The degree of spin polarisation near the Fermi level and net spin moment per atom of some crystals that contain germanium

The table lists the degree of spin polarisation near the Fermi level and net spin moment per atom of 6 crystals that contain germanium. All values were calculated with WC in FLEUR. The crystal structures were relaxed with PBEsol before these calculations.

| crystal | structure | degree of spin polarisation (%) | net moment per atom (μB) |
|---|---|---|---|
| FeGe | P6/mmm | 56 | 0.64 |
| SmCrGe3 | P6_3/mmc | 87 | 1.41 |
| Mn3Ge2Sn | P6/mmm | 14 | 0.94 |
| Co3Pd3Si2Ge | P-6 | 47 | 0.20 |
| Mn5FeGe2 | Amm2 | 25 | 1.12 |
| Fe2CoGe | F-43m | 36 | 1.25 |

SmCrGe3 has the largest net spin moment per atom in the table, at 1.41 μB. Co3Pd3Si2Ge has the smallest net spin moment per atom, at 0.20 μB. In this table, the degree of spin polarisation near the Fermi level and the net spin moment per atom do not seem to be related.